# Crystals that contain chromium compared by Fermi velocity and net spin moment per atom

The table lists the Fermi velocity and net spin moment per atom of 17 crystals that contain chromium, calculated with PBEsol in the unnamed plane-wave code. Unlike the other columns, the mean atomic mass follows directly from the formula.

```
crystal    structure  mean Fermi velocity (×10⁵ m/s)  net moment per atom (μB)  mean atomic mass (u)
CrPt          P4/mmm                            3.61                      0.37                123.54
CrRh3     Cu3Au type                            4.85                      0.29                 90.18
CrSb       NiAs type                            4.39                      1.30                 86.88
CrAuS2          R-3m                            2.96                      0.75                 78.27
MnCrSe2        P-3m1                            2.98                      0.23                 66.22
TaCrN2          R-3m                            5.48                      0.43                 65.24
TaCrC2          R-3m                            3.88                      0.40                 64.24
HfCrCN          P3m1                            3.08                      0.44                 64.13
CrCo2Ge      Heusler                            1.93                      1.00                 60.62
CrGaCo2      Heusler                            1.32                      0.75                 59.90
CrFeCoGe       F-43m                            1.41                      0.75                 59.85
CrAlFe2      Heusler                            1.25                      0.23                 47.67
NbCrN2          R-3m                            4.90                      0.46                 43.23
TiCrN2          R-3m                            4.87                      0.51                 31.97
TiCrCN           R3m                            2.32                      0.37                 31.47
MgCrO2          R-3m                            3.06                      0.54                 27.07
CrB2          P6/mmm                            2.66                      0.22                 24.54
```

The mean atomic mass does not follow the net spin moment per atom in any clear way here. The largest net spin moment per atom belongs to CrSb, the smallest to CrB2. Averaged over the 3 crystals that contain cobalt, the net spin moment per atom is 0.83 μB. The remaining crystals average 0.47 μB.